**Calculated net spin moment per atom, density of states near the Fermi level and Fermi velocity for crystals that contain manganese**

The net spin moment per atom, density of states near the Fermi level and Fermi velocity shown for these 9 crystals that contain manganese come from rVV10 calculations run in VASP 6.6.1. Structural relaxation preceded these calculations and used PBEsol.

| crystal | structure | net moment per atom (μB) | DOS within 0.2 eV of the Fermi level (states/eV per atom) | mean Fermi velocity (×10⁵ m/s) |
|---|---|---|---|---|
| MnCoNi2 | C2/m | 1.25 | 1.417 | 2.27 |
| MnFe2Co | Cmmm | 1.70 | 1.378 | 2.49 |
| MnCoPd2 | C2/m | 1.50 | 1.002 | 2.83 |
| MnAl2Co | P4/mmm | 0.36 | 0.647 | 3.19 |
| BaMnAu2 | P4/mmm | 1.03 | 0.642 | 4.76 |
| MnAl | P4/mmm | 1.09 | 0.553 | 4.64 |
| MnAl2Ni | P4/mmm | 0.23 | 0.546 | 3.70 |
| Mn2CdSi | P4/mmm | 1.09 | 0.540 | 3.98 |
| MnAl2Ir | P4/mmm | 0.37 | 0.517 | 4.34 |

Crystals with a higher Fermi velocity tend to have a lower density of states near the Fermi level, though not in every case. Compared with Mn2CdSi, BaMnAu2 has the higher Fermi velocity (4.76 ×10⁵ m/s against 3.98 ×10⁵ m/s) and still the higher density of states near the Fermi level (0.642 states/eV per atom against 0.540 states/eV per atom). For the 4 crystals that contain cobalt, the mean density of states near the Fermi level comes to 1.111 states/eV per atom. For the others it comes to 0.560 states/eV per atom. At 1.417 states/eV per atom, the density of states near the Fermi level of MnCoNi2 is the highest in the table. That of MnAl2Ir, at 0.517 states/eV per atom, is the lowest.